# Results for crystals that contain zirconium: bulk modulus and elastic constant C11

Below are 9 crystals that contain zirconium, each with its bulk modulus and elastic constant C11 as calculated with PBE in the unnamed plane-wave code.

```
crystal            bulk modulus (GPa)  C11 (GPa)
ZrSiTe (P4/nmm)                  37.2        170
Zr3NbB8 (P6/mmm)                249.8        561
ZrGeTe (P4/nmm)                  38.8        163
ZrHfBe10 (P6/mmm)               128.9        257
Zr4HfO10 (I4/m)                 238.3        471
ZrTe (WC type)                   95.1        130
ZrCoP2 (P4/nmm)                 160.0        276
ZrSnTe (P4/nmm)                  83.1        138
ZrSiO4 (P-42_1m)                208.6        278
```

Ranking the crystals by elastic constant C11 and by bulk modulus gives broadly similar orders, with a higher elastic constant C11 usually meaning a higher bulk modulus. Counter to this tendency, the bulk modulus of ZrSiTe (37.2 GPa) is lower than that of ZrTe (95.1 GPa), even though the elastic constant C11 of ZrSiTe is higher (170 GPa vs 130 GPa). Among the 4 crystals that contain tellurium, the mean elastic constant C11 is 150 GPa, against 369 GPa for all other entries.